## Volume per atom and Debye temperature for a set of crystals of space group C2

Below you will find 9 crystals of space group C2, together with their volume per atom and Debye temperature. These numbers were calculated using UPET 0.3.1 and PET-MAD-S 1.6.

```
crystal       volume per atom (Å³)  elastic Debye temperature (K)
Cd2Sn2BiSb3                  35.65                         174.34
Mg4CdHg5Te10                 34.73                         137.86
Zn2GaIn3Te8                  33.20                         184.94
Ga2In4Sb3P3                  27.89                         257.77
Al3In4As7                    25.88                         284.11
Mg10TlCd                     22.41                         272.29
Nb4P4SeS3                    16.57                         450.32
Ta3NbP4                      15.78                         415.05
TiWBi2O8                     12.85                         336.23
```

The highest Debye temperature in this table is that of Nb4P4SeS3, 450.32 K, while the lowest is that of Mg4CdHg5Te10, 137.86 K. As a rule, crystals with a higher Debye temperature have a smaller volume per atom, though there are exceptions.

Not every pair follows this. The volume per atom of Nb4P4SeS3 (16.57 Å³) is larger than that of TiWBi2O8 (12.85 Å³), even though Nb4P4SeS3 has a higher Debye temperature, 450.32 K against 336.23 K. Averaged over the 3 crystals that contain phosphorus, the Debye temperature is 374.38 K, compared with 231.63 K for the remaining crystals. A calculation like this says nothing about whether all of these crystals can be made. Some exist only on paper.